Calculated ionisation energy, mean nearest-neighbour distance and minimum direct gap for single layers

What follows is a table of ionisation energy, mean nearest-neighbour distance and minimum direct gap for 6 single layers, computed with PBE+D2 in Quantum ESPRESSO 7.5.

| crystal | ionisation energy (eV) | mean nearest-neighbour distance (Å) | minimum direct gap (eV) |
|---|---|---|---|
| MoTe2 | 4.81 | 2.7361 | 1.11 |
| As2O3 | 6.09 | 1.8197 | 4.23 |
| BN | 5.82 | 1.4489 | 4.70 |
| NiO2 | 8.03 | 1.8788 | 1.39 |
| MoSe2 | 5.34 | 2.5401 | 1.45 |
| MoS2 | 5.91 | 2.4135 | 1.65 |

- There is a tendency for a larger minimum direct gap to go with a smaller mean nearest-neighbour distance. It is a tendency, not a strict rule.
- Compare MoSe2 with NiO2: the minimum direct gap is 1.45 eV for MoSe2 and 1.39 eV for NiO2, so MoSe2 has the larger minimum direct gap. Even so, its mean nearest-neighbour distance of 2.5401 Å is larger than the 1.8788 Å of NiO2.
- The mean nearest-neighbour distance ranges from 1.4489 Å for BN up to 2.7361 Å for MoTe2.